Crystals of two elements: computed mean nearest-neighbour distance and density

We calculated the mean nearest-neighbour distance and density of 19 crystals of two elements. The method was SevenNet-l3i5, and the program was SevenNet. The results are in the table.

| crystal | mean nearest-neighbour distance (Å) | density (g/cm³) |
|---|---|---|
| CaC2 (Cmcm) | 1.81 | 2.71 |
| Li2O (Pn-3m) | 1.82 | 1.33 |
| VO2 (I4_1/amd) | 1.94 | 3.99 |
| SnO2 (P3_221) | 1.97 | 4.63 |
| CoF2 (P4_2/mnm) | 2.05 | 4.42 |
| PdN2 (I4_1/amd) | 2.06 | 5.60 |
| Hf3O (R-3c) | 2.27 | 13.06 |
| NiSi2 (I4/mcm) | 2.37 | 5.13 |
| Si2Ge (P3m1) | 2.40 | 3.33 |
| Al3Ni2 (R-3m) | 2.48 | 4.84 |
| GaSb (zinc blende) | 2.67 | 5.42 |
| CeAl4 (I4/mmm) | 2.71 | 4.05 |
| NbAl3 (I4/mmm) | 2.73 | 4.50 |
| VPd3 (I4/mmm) | 2.73 | 10.37 |
| Ta2Br (C2/m) | 2.77 | 12.48 |
| NbW3 (Fm-3m) | 2.79 | 16.02 |
| TaW (Cmmm) | 2.79 | 17.71 |
| InRh (CsCl type) | 2.81 | 10.59 |
| BiTe (rock salt) | 3.25 | 8.11 |

The largest mean nearest-neighbour distance belonged to BiTe. It came to 3.25 Å. The smallest belonged to CaC2, at 1.81 Å. We saw a tendency in the table. Where the density was higher, the mean nearest-neighbour distance was mostly larger too. Compare Hf3O with NbAl3. The density of Hf3O was 13.06 g/cm³, that of NbAl3 was 4.50 g/cm³. The mean nearest-neighbour distance came to 2.27 Å and 2.73 Å. So the mean nearest-neighbour distance of Hf3O was smaller, against the tendency. Likewise, PdN2 did not follow the pattern when set against CeAl4. Its density was higher: 5.60 g/cm³ compared with 4.05 g/cm³. Its mean nearest-neighbour distance was nevertheless smaller: 2.06 Å compared with 2.71 Å. The density was almost equal for VO2 (3.99 g/cm³) and CeAl4 (4.05 g/cm³). The mean nearest-neighbour distance was not: 1.94 Å and 2.71 Å.